## Density of states near the Fermi level and formation energy: calculated values for crystals that contain germanium

The 6 crystals that contain germanium in this table are compared by density of states near the Fermi level and formation energy. The calculations used PBEsol and were run in CP2K.

\begin{tabular}{lrrr}
\hline
crystal & structure & DOS within 0.2 eV of the Fermi level (states/eV per atom) & formation energy (eV/atom) \\
\hline
WMo2Si2Ge4 & C2/m & 0.17 & -0.2438 \\
SiGe3C2 & P3m1 & 0.23 & 1.3227 \\
IrGe & C2/m & 0.35 & -0.1251 \\
ZrCuGe2 & P4/nmm & 0.43 & -0.5319 \\
Ti5Si3Ge2 & P2/m & 0.56 & -0.5601 \\
Hf3Ge2 & P4/mbm & 0.65 & -0.7622 \\
\hline
\end{tabular}

- There is a general tendency for the formation energy to be lower where the density of states near the Fermi level is higher.
- The tendency does not hold for SiGe3C2 and WMo2Si2Ge4. The density of states near the Fermi level of SiGe3C2, 0.23 states/eV per atom, is higher than that of WMo2Si2Ge4, 0.17 states/eV per atom, but its formation energy, 1.3227 eV/atom, is higher than the −0.2438 eV/atom of WMo2Si2Ge4.
- The 3 crystals that contain silicon have a mean density of states near the Fermi level of 0.32 states/eV per atom. For the others the mean is 0.48 states/eV per atom.
- No crystal in the table exceeds the density of states near the Fermi level of Hf3Ge2, which is 0.65 states/eV per atom, and none falls below that of WMo2Si2Ge4, which is 0.17 states/eV per atom.